We computed density and mean nearest-neighbour distance with rev-vdW-DF2 in Quantum ESPRESSO 7.5 for 7 crystals of space group Cmce, and the table gives the results. Unlike the other columns, the mean atomic mass needs no calculation, since the formula fixes it.

```
crystal	mean atomic mass (u)	density (g/cm³)	mean nearest-neighbour distance (Å)
PbI2	153.7	5.91	3.24
PbBr2	122.3	5.61	3.05
PbCl2	92.7	4.86	2.91
I	126.9	5.15	2.83
Br	79.9	4.31	2.42
Cl	35.5	2.28	2.05
Se2C	56.7	3.34	1.70
```

If you compare crystals two at a time, the one with the higher mean atomic mass mostly also has the higher density. The tendency does not hold for I and PbBr2. The mean atomic mass is 126.9 u for I and 122.3 u for PbBr2, while the density is 5.15 g/cm³ and 5.61 g/cm³ respectively, so the density of I is lower. Why is I less dense than PbBr2 when its atoms are heavier? Each atom takes up more room (40.96 Å³ against 36.22 Å³), and that explains it. The density runs from 2.28 g/cm³ for Cl up to 5.91 g/cm³ for PbI2. Look at PbCl2 4.86 g/cm³, PbBr2 5.61 g/cm³, PbI2 5.91 g/cm³: a single element moves down its group, and the density goes up every time. Among the crystals that contain lead, 3 in number, the mean density is 5.46 g/cm³. For the other crystals it is 3.77 g/cm³.